A table of density, elastic constant C44 and volume per atom for crystals that contain tin

The table below lists the density, elastic constant C44 and volume per atom of 14 crystals that contain tin, all calculated with PBEsol in GPAW.

```
crystal           structure  density (g/cm³)  C44 (GPa)  volume per atom (Å³)
RbSnI3     cubic perovskite             4.18          4                46.449
CdSnPbTe3              P3m1             7.52         24                30.221
K4SnS4                P-43m             2.51          8                29.651
GeSnTeS                 R3m             5.85         40                24.901
Ge7Sn                 P-43m             5.35         50                24.348
CdSn2Se2S              P3m1             6.21         31                24.048
Ca3SnO                Pm-3m             3.87         54                21.884
Na2AgSn               F-43m             5.23         24                21.625
Be2GeSnP4               I-4             3.75         69                18.471
ZrSnO3     cubic perovskite             6.12         59                13.995
CaAl2SnO6               R-3             4.13         37                12.424
SnO2                 rutile             6.89         91                12.115
Si3SnC4               P-43m             4.49        189                11.595
SnO2                   Pa-3             7.53        112                11.077
```

The elastic constant C44 spans from 4 GPa for RbSnI3 up to 189 GPa for Si3SnC4. In most cases, a crystal with a larger volume per atom has a lower elastic constant C44. Compared with Na2AgSn, GeSnTeS has the larger volume per atom (24.901 Å³ against 21.625 Å³). Even so, its elastic constant C44 is higher: 40 GPa against 24 GPa.